# Crystals that contain gold: mean nearest-neighbour distance and maximum zone-centre phonon frequency without LO shift

For 12 crystals that contain gold, the mean nearest-neighbour distance and maximum zone-centre phonon frequency without LO shift listed here come from calculations with PBEsol, carried out in the unnamed code.

```
crystal     structure  mean nearest-neighbour distance (Å)  max. phonon at Γ, no LO shift (cm⁻¹)
InAuO           P-42m                                 2.09                                 575.6
Au5BrCl4       I4/mmm                                 2.43                                 274.1
AlAuSe2         I-42d                                 2.45                                 343.6
Au2GeSe3           Cm                                 2.47                                 239.8
V8Au           I4/mmm                                 2.52                                 341.9
LaZnAuSb2        P3m1                                 2.76                                 180.0
In7CuAu4        P-43m                                 2.77                                 162.9
Nb8Au          I4/mmm                                 2.81                                 235.4
Ta8Au          I4/mmm                                 2.82                                 181.2
InNiAu2        P4/mmm                                 2.83                                 174.8
CdAu        CsCl type                                 2.87                                 122.3
Na2Au2TeSe       P4mm                                 2.90                                 170.1
```

The mean nearest-neighbour distance and the maximum zone-centre phonon frequency without LO shift tend to pull in opposite directions: where the mean nearest-neighbour distance is larger, the maximum zone-centre phonon frequency without LO shift is usually lower. Nb8Au and LaZnAuSb2 go against the tendency: Nb8Au has the larger mean nearest-neighbour distance of the two (2.81 Å against 2.76 Å), while its maximum zone-centre phonon frequency without LO shift is higher (235.4 cm⁻¹ against 180.0 cm⁻¹). The highest maximum zone-centre phonon frequency without LO shift in the table belongs to InAuO, at 575.6 cm⁻¹, while CdAu sits at the other end with 122.3 cm⁻¹. The series V8Au 341.9 cm⁻¹, Nb8Au 235.4 cm⁻¹, Ta8Au 181.2 cm⁻¹ shows how the maximum zone-centre phonon frequency without LO shift decreases step by step as one element is swapped for its heavier group neighbours.